Lattice parameter a, density and formation energy calculated for crystals of space group P3m1

For 7 crystals of space group P3m1, the lattice parameter a, density and formation energy were calculated with PBE+D3(BJ), using GPAW 26.7.0. The results are given in the table below. The mean atomic mass is taken from the formula of each crystal and was not calculated.

| crystal | a (Å) | mean atomic mass (u) | density (g/cm³) | formation energy (eV/atom) |
|---|---|---|---|---|
| GaIn2SbAs2 | 4.324 | 95.16 | 5.5 | -0.1642 |
| Zn3In2Te6 | 4.308 | 108.31 | 5.9 | -0.2698 |
| MoTeS | 3.316 | 85.20 | 6.9 | -0.5912 |
| ZrWTeS3 | 3.312 | 83.14 | 6.8 | -0.9315 |
| Zr2W2Se3S5 | 3.384 | 78.95 | 6.5 | -1.0350 |
| TiNbMo2S8 | 3.222 | 49.10 | 4.6 | -1.1098 |
| ZrHfTeSeS2 | 3.698 | 90.07 | 6.2 | -1.3942 |

In most cases, a higher mean atomic mass goes together with a larger lattice parameter a. Comparing Zn3In2Te6 with GaIn2SbAs2 shows an exception. The mean atomic mass of Zn3In2Te6 is higher (108.31 u against 95.16 u), while its lattice parameter a is smaller (4.308 Å against 4.324 Å). At the upper end of the lattice parameter a values is GaIn2SbAs2, with 4.324 Å. At the lower end is TiNbMo2S8, with 3.222 Å.